Here 9 crystals of space group P3m1 that contain lead appear with their mean nearest-neighbour distance, density of states near the Fermi level and density, each computed with PBE using VASP.

<table>
<tr><th>crystal</th><th>mean nearest-neighbour distance (Å)</th><th>DOS within 0.2 eV of the Fermi level (states/eV per atom)</th><th>density (g/cm³)</th></tr>
<tr><td>HfPbSbN</td><td>2.46</td><td>0.423</td><td>9.059</td></tr>
<tr><td>ZrPbAsN</td><td>2.48</td><td>0.454</td><td>6.960</td></tr>
<tr><td>ZrPbSbN</td><td>2.48</td><td>0.449</td><td>7.424</td></tr>
<tr><td>ZrPbBiN</td><td>2.51</td><td>0.413</td><td>8.596</td></tr>
<tr><td>Si2Pb</td><td>2.53</td><td>0.102</td><td>5.397</td></tr>
<tr><td>Ge5Pb</td><td>2.54</td><td>0.135</td><td>5.859</td></tr>
<tr><td>SiGe3Pb2</td><td>2.63</td><td>0.163</td><td>6.234</td></tr>
<tr><td>Ge5Pb3</td><td>2.64</td><td>0.340</td><td>6.923</td></tr>
<tr><td>Sr2AlIn2Pb</td><td>3.11</td><td>0.545</td><td>5.727</td></tr>
</table>

The table shows a tendency for the density to decrease as the mean nearest-neighbour distance increases. Ge5Pb3 and Si2Pb go against this tendency: Ge5Pb3 has the larger mean nearest-neighbour distance (2.64 Å against 2.53 Å), yet its density is higher (6.923 g/cm³ against 5.397 g/cm³). The mean nearest-neighbour distance barely separates HfPbSbN (2.46 Å) from ZrPbAsN (2.48 Å), while the density does: 9.059 g/cm³ against 6.960 g/cm³. Of all entries, Sr2AlIn2Pb reaches the largest mean nearest-neighbour distance (3.11 Å), while HfPbSbN stays at the smallest (2.46 Å).